Point defects in crystals that contain nitrogen: calculated maximum gap near the Fermi level and maximum atomic spin moment

For 7 point defects in crystals that contain nitrogen, the maximum gap near the Fermi level and maximum atomic spin moment were calculated with r2SCAN+rVV10 using the unnamed plane-wave code, and the results are collected in the table. Before these calculations, the structures were relaxed with PBEsol.

| crystal | crystal structure | defect | max. gap near the Fermi level (eV) | max. spin moment of an atom (μB) |
|---|---|---|---|---|
| BN | wurtzite | N interstitial, cell of 37 atoms | 3.13 | 0.324 |
| Nb2Ag2N3F3 | C2 | 25% Co | 0.64 | 1.773 |
| SiGeSnN4 | Cm | Ge vacancy (6-fold site), cell of 27 atoms | 0.92 | 0.503 |
| Ge2SiN4 | Pm | N vacancy (site 2 of 8), cell of 41 atoms | 1.07 | 0.107 |
| HfGe2N4 | Cc | C-doped, cell of 28 atoms | 0.99 | 0.387 |
| Mg4Si2GeSnN8 | P1 | Mg vacancy (site 2 of 4), cell of 31 atoms | 2.33 | 0.386 |
| AlGaIn2N4 | P2_1 | Fe-doped, cell of 32 atoms | 0.95 | 3.571 |

A larger maximum gap near the Fermi level tended to go with a smaller maximum atomic spin moment in this set. Against this tendency, the N interstitial in BN had a larger maximum gap near the Fermi level than the N vacancy in Ge2SiN4 (3.13 eV against 1.07 eV) but a maximum atomic spin moment that was larger (0.324 μB against 0.107 μB). The largest maximum gap near the Fermi level in the table was found for the N interstitial in BN (3.13 eV), the smallest maximum gap near the Fermi level for Nb2Ag2N3F3 with 25% Co (0.64 eV).